### Computed mean nearest-neighbour distance, Young's modulus and Debye temperature of selected crystals that contain boron

The table lists the mean nearest-neighbour distance, Young's modulus and Debye temperature of 9 crystals that contain boron, calculated with r2SCAN in the unnamed plane-wave code.

```json
[
  {"crystal": "Al2GaInB2Sb6", "structure": "C2", "mean nearest-neighbour distance (Å)": 2.5267, "Young's modulus (GPa)": 91, "elastic Debye temperature (K)": 294},
  {"crystal": "ThLaRu6B4", "structure": "P6/mmm", "mean nearest-neighbour distance (Å)": 2.3501, "Young's modulus (GPa)": 271, "elastic Debye temperature (K)": 440},
  {"crystal": "AlIn2BP4", "structure": "Cm", "mean nearest-neighbour distance (Å)": 2.2316, "Young's modulus (GPa)": 115, "elastic Debye temperature (K)": 408},
  {"crystal": "Sc2AlBP4", "structure": "Cm", "mean nearest-neighbour distance (Å)": 2.2288, "Young's modulus (GPa)": 65, "elastic Debye temperature (K)": 370},
  {"crystal": "ScAlInBP4", "structure": "Cm", "mean nearest-neighbour distance (Å)": 2.2239, "Young's modulus (GPa)": 107, "elastic Debye temperature (K)": 432},
  {"crystal": "ZrNbB4", "structure": "P6/mmm", "mean nearest-neighbour distance (Å)": 2.0369, "Young's modulus (GPa)": 538, "elastic Debye temperature (K)": 916},
  {"crystal": "ThVB4", "structure": "Cmmm", "mean nearest-neighbour distance (Å)": 2.0280, "Young's modulus (GPa)": 434, "elastic Debye temperature (K)": 701},
  {"crystal": "HfNbB4", "structure": "P6/mmm", "mean nearest-neighbour distance (Å)": 2.0260, "Young's modulus (GPa)": 551, "elastic Debye temperature (K)": 785},
  {"crystal": "TaVB4", "structure": "Pmma", "mean nearest-neighbour distance (Å)": 1.9411, "Young's modulus (GPa)": 547, "elastic Debye temperature (K)": 812}
]
```

Al2GaInB2Sb6 has the largest mean nearest-neighbour distance in the table, 2.5267 Å, and TaVB4 has the smallest, 1.9411 Å. As a tendency, the Debye temperature decreases as the mean nearest-neighbour distance increases, so crystals with a larger mean nearest-neighbour distance mostly show a lower Debye temperature. The tendency does not hold for ThLaRu6B4 and Sc2AlBP4. Although the mean nearest-neighbour distance of ThLaRu6B4 is larger (2.3501 Å against 2.2288 Å), its Debye temperature is higher (440 K against 370 K).